## Computed surface energy and mean nearest-neighbour distance of films with (11-20) faces

The table below holds calculated values of surface energy and mean nearest-neighbour distance for 13 films with (11-20) faces. All of them come from SevenNet-0 runs in SevenNet 0.13.0.

| crystal | crystal structure | film | surface energy (J/m²) | mean nearest-neighbour distance (Å) |
|---|---|---|---|---|
| SrAuBi(11-20) | P6_3/mmc | 7.3 Å | 0.40 | 2.966 |
| Zr4AlPb(11-20) | P-6m2 | 5.0 Å | 1.10 | 2.942 |
| TaNb3Mo2(11-20) | P-3m1 | 9.1 Å | 2.47 | 2.700 |
| Al5Ag2(11-20) | R-3m | 5.7 Å | 0.76 | 2.660 |
| GaInSbAs(11-20) | R3m | 8.8 Å | 0.38 | 2.563 |
| AlIn2AsP2(11-20) | P3m1 | 10.4 Å | 0.55 | 2.467 |
| NiCu(11-20) | WC type | 6.2 Å | 1.70 | 2.400 |
| Ga3InP4(11-20) | P3m1 | 5.9 Å | 0.57 | 2.373 |
| ZnCuSe2(11-20) | R3m | 4.0 Å | 0.25 | 2.371 |
| Al2AsP(11-20) | R3m | 5.9 Å | 0.71 | 2.363 |
| CoNiSi4(11-20) | R-3m | 5.6 Å | 0.99 | 2.279 |
| NbVCN(11-20) | P3m1 | 7.2 Å | 2.05 | 2.004 |
| WN2(11-20) | P6_3/mmc | 7.3 Å | 1.58 | 1.552 |

Sorting by the surface energy leaves the mean nearest-neighbour distance without any clear pattern.